We calculated the outward shift of the neighbours and defect formation energy for 14 point defects in crystals that contain silicon with PET-OMat-S in UPET 0.3.1. The results are given in the table.

| crystal | crystal structure | defect | mean outward shift of neighbours (Å) | defect formation energy (eV) |
|---|---|---|---|---|
| Ge2SiN4 | Pm | Si-on-Ge antisite (site 2 of 4), cell of 28 atoms | -0.08 | -2.60 |
| FeCo2Si | Heusler | Si-on-Fe antisite, cell of 32 atoms | -0.05 | -0.46 |
| Si3GeC2 | P3m1 | Ge vacancy, cell of 23 atoms | -0.10 | -0.39 |
| Al2Si | CdI2 type | Si vacancy, cell of 26 atoms | -0.12 | -0.01 |
| SiGe | Imm2 | Ge-on-Si antisite, cell of 32 atoms | 0.04 | 0.19 |
| HfTiSi3Ge | Cm | Ge vacancy (next to 4 Hf, 2 Si and 2 Ti), cell of 23 atoms | -0.10 | 0.91 |
| Si4GeSn3 | P-43m | Si vacancy, cell of 31 atoms | -0.27 | 1.56 |
| W3MoSi8 | P2/m | Si vacancy (site 3 of 4), cell of 23 atoms | 0.00 | 2.31 |
| SiGe5 | I-4m2 | Si vacancy, cell of 29 atoms | -0.27 | 2.46 |
| W2MoSi6 | C222 | Mo vacancy, cell of 35 atoms | -0.07 | 2.80 |
| YAlSi | Cmcm | Al-on-Y antisite, cell of 36 atoms | -0.03 | 2.95 |
| Si7Ge | P-43m | Si vacancy (next to 1 Ge and 3 Si), cell of 31 atoms | -0.27 | 3.44 |
| Zr2PtIr3Si4 | P-4m2 | Ir-on-Zr antisite, cell of 40 atoms | -0.02 | 3.50 |
| TaWSi4 | Cmmm | Ta vacancy, cell of 35 atoms | -0.04 | 3.83 |

Knowing the defect formation energy of a crystal in this set did not tell us much about its outward shift of the neighbours. All defects were taken as neutral. Their energies referred to atoms exchanged with the pure elements.